Band gap, density and volume per atom of crystals that contain lithium

The band gap, density and volume per atom given here for 12 crystals that contain lithium are results of PBEsol calculations run in VASP.

```
crystal,structure,band gap (eV),density (g/cm³),volume per atom (Å³)
Li4TaNb3O12,R3,3.44,5.369,10.507
Na3Li5O4,P-43m,3.39,2.203,10.534
LiTaF3,R-3,0.39,7.707,10.552
LiGaAuPt,F-43m,0.00,13.065,14.893
Li6SbAs,R-3m,0.82,3.169,15.611
Li2TaOsSe6,R3,0.00,7.243,19.691
Li4Sn2S5O,Cm,1.75,3.057,19.985
LiZr2Hf,Pmm2,0.00,7.312,20.885
Li2Te,antifluorite,2.34,3.507,22.332
RbKLiInCl6,F-43m,2.93,3.003,25.386
LiSbTe2,P4/mmm,0.00,5.829,27.340
Rb2LiTe3,Cmcm,0.00,3.779,41.064
```

Among these crystals, the density is highest for LiGaAuPt (13.065 g/cm³) and lowest for Na3Li5O4 (2.203 g/cm³). In general, the density is lower where the band gap is larger. Li4TaNb3O12 and Li4Sn2S5O are one exception to this tendency: Li4TaNb3O12 has the larger band gap (3.44 eV against 1.75 eV), yet its density is higher (5.369 g/cm³ against 3.057 g/cm³). Band gaps calculated with PBEsol are usually smaller than measured ones.